## Sheets that contain zirconium: calculated mean nearest-neighbour distance and layer spacing

Using GPAW 26.7.0 with PBE+D3(BJ), the mean nearest-neighbour distance and layer spacing were calculated for 7 sheets that contain zirconium, and the table below presents them side by side.

```
crystal                          form  mean nearest-neighbour distance (Å)  layer spacing (Å)
ZrTe2                        3 layers                                2.884             6.5709
Zr2Hf2Te3Se5                 2 layers                                2.719             6.3469
ZrTiTe2Se2                   2 layers                                2.651             6.2977
ZrCl          turned 180°, Cl over Zr                                2.622             8.8736
ZrHf3Se4S4                   2 layers                                2.588             5.9371
ZrPCl                        3 layers                                2.575             5.9612
ZrHfS6                       2 layers                                2.343             8.8453
```

ZrTe2 stands out with a mean nearest-neighbour distance of 2.884 Å, the largest in the table, while the mean nearest-neighbour distance of ZrHfS6, at 2.343 Å, is the smallest. No clear trend emerges when the mean nearest-neighbour distance is set against the layer spacing for the crystals listed here.